**Minimum direct gaps for a set of crystals of space group P2/m**

For 6 crystals of space group P2/m, the minimum direct gaps given here were calculated with LDA, using VASP. The crystal structures had been relaxed with r2SCAN before these calculations were performed. The mean atomic mass in the table is not a result of the calculations but follows directly from the chemical formula.

```
crystal,minimum direct gap (eV),mean atomic mass (u)
TiSi3O8,1.06,22
HfSi3O8,1.66,33
TaNbO5,2.05,51
Nb2O5,2.50,38
Si3SnO8,3.10,28
Si3GeO8,4.01,24
```

For this set of crystals, knowing the minimum direct gap gives little indication of the mean atomic mass.